# Table of crystals of space group C2/c with maximum atomic spin moment and formation energy

We calculated the maximum atomic spin moment and formation energy of 11 crystals of space group C2/c. The method was PBE+U. The calculations ran in VASP 6.6.1. The mean atomic mass comes from the formula alone. No calculation was needed for it.

```
crystal,max. spin moment of an atom (μB),formation energy (eV/atom),mean atomic mass (u)
GdIr4As6,6.89,-0.39,125
K2Ni3O4,1.76,-1.20,35
V2S3O10,1.91,-1.95,24
Nb2ZnNi2O8,1.77,-2.26,38
NaLiV2O6,0.00,-2.42,23
CdFeCoF6,3.78,-2.47,38
Cs2V2O5F2,0.00,-2.61,44
Sr3MnInO6,3.83,-2.64,48
Na2CoF5,3.26,-2.66,25
Ba3ScMnO6,3.84,-3.03,55
LiVF5,0.99,-3.12,22
```

4 crystals in the table contain vanadium. Their mean maximum atomic spin moment is 0.72 μB. The mean for the others is 3.59 μB. As a rule, a larger maximum atomic spin moment goes with a higher mean atomic mass in this table. Compare V2S3O10 with Cs2V2O5F2. V2S3O10 has a maximum atomic spin moment of 1.91 μB, Cs2V2O5F2 one of 0.00 μB. Still, V2S3O10 has a lower mean atomic mass, with 24 u against 44 u.